# Films with (001) faces that contain magnesium and their calculated mean nearest-neighbour distance and surface energy

For 9 films with (001) faces that contain magnesium, the mean nearest-neighbour distance and surface energy given here were obtained from PET-OMAD-S calculations carried out with UPET.

```
crystal        crystal structure    film  mean nearest-neighbour distance (Å)  surface energy (J/m²)
MgO(001)               rock salt  17.0 Å                                 2.10                  0.957
Mg3Zn2O5(001)               Immm  22.7 Å                                 2.08                  1.661
Mg(001)                      fcc  20.3 Å                                 3.16                  0.736
MgWO4(001)                  P2/c   7.5 Å                                 1.85                  1.296
MgTa2O6(001)            P4_2/mnm  13.8 Å                                 1.93                  2.246
MgGeO3(001)                 C2/m  11.5 Å                                 1.79                  1.384
MgS(001)               rock salt  13.1 Å                                 2.55                  0.453
MgInBr3(001)                Pnma  22.7 Å                                 2.73                  0.076
MgF2(001)                   Pa-3   5.0 Å                                 1.92                  0.791
```

Among the entries, MgTa2O6(001) has the highest surface energy at 2.246 J/m², while MgInBr3(001) has the lowest, at 0.076 J/m². The mean nearest-neighbour distance and the surface energy tend to move in opposite directions: where the mean nearest-neighbour distance is larger, the surface energy is mostly lower. This is not without exceptions. Mg3Zn2O5(001), whose mean nearest-neighbour distance of 2.08 Å is larger than that of MgWO4(001) (1.85 Å), has a surface energy of 1.661 J/m², which is higher than the 1.296 J/m² of MgWO4(001). Similar mean nearest-neighbour distances, 1.93 Å for MgTa2O6(001) and 1.92 Å for MgF2(001), go here with distinctly different surface energies, 2.246 J/m² and 0.791 J/m². Averaged over the 5 entries that contain oxygen, the surface energy is 1.509 J/m², compared with 0.514 J/m² for the rest.